Change in volume per atom and distance to the site's neighbours of point defects in crystals that contain antimony

The table below lists the change in volume per atom and distance to the site's neighbours of 7 point defects in crystals that contain antimony. I calculate all values with SevenNet-0 in SevenNet 0.13.0.

```
crystal     crystal structure                      defect  change in volume (%)  mean distance to neighbours (Å)
AlIn2SbP2                Imm2  Ge-doped, cell of 30 atoms                 −1.37                             2.56
GaIn2Sb3                 P3m1  Pb-doped, cell of 24 atoms                  1.44                             2.99
SrCu2Sb2               P4/nmm                      25% Au                  4.40                             2.84
Ga4Sb3P                 P-43m                    16.7% Se                 −2.02                             2.61
FeSb3                    Im-3  Ag-doped, cell of 32 atoms                  2.48                             2.80
AlInSbAs                 P3m1  Pb-doped, cell of 36 atoms                  1.19                             2.89
Nb2MnCoSb2                R3m  Ni-doped, cell of 24 atoms                  0.26                             2.64
```

I see a tendency for the change in volume per atom to be larger in crystals whose distance to the site's neighbours is larger. Pb-doped GaIn2Sb3 and SrCu2Sb2 with 25% Au go against this: Pb-doped GaIn2Sb3 has the larger distance to the site's neighbours (2.99 Å against 2.84 Å), yet its change in volume per atom is smaller, 1.44 % against 4.40 %.